The values in the following table are the volume per atom and density of 10 crystals that contain lithium. I obtained them from PBE calculations carried out in VASP 6.6.1. I did not calculate the mean atomic mass: it follows from the formula alone.

```
crystal   structure  volume per atom (Å³)  mean atomic mass (u)  density (g/cm³)
Li3H2            Cm                  12.6                  4.57             0.60
Li2AlO         Cmmm                  14.9                 14.22             1.59
LiB7          P-6m2                   7.3                 10.33             2.35
Li4MoAs2     I4/mmm                  19.2                 39.08             3.38
Li3GaAs2     P6/mmm                  17.3                 40.06             3.85
Li4TmGe       P-6m2                  18.2                 44.89             4.08
LiSm      rock salt                  29.7                 78.65             4.40
LiSe3        P4/mmm                  21.3                 60.96             4.75
LiTa2O5       P-62m                  14.1                 56.10             6.60
Li2W         P4/nmm                  15.9                 65.91             6.88
```

On the whole, the volume per atom is larger where the mean atomic mass is higher. The tendency does not hold for LiTa2O5 and Li4MoAs2: with 56.10 u the mean atomic mass of LiTa2O5 is higher than the 39.08 u of Li4MoAs2, while the volume per atom of LiTa2O5, 14.1 Å³, is smaller than that of Li4MoAs2, 19.2 Å³. Of the crystals listed, LiSm has the largest volume per atom, 29.7 Å³, and LiB7 the smallest, 7.3 Å³. I expect PBE to give slightly too large volumes and, as a result, slightly too low densities.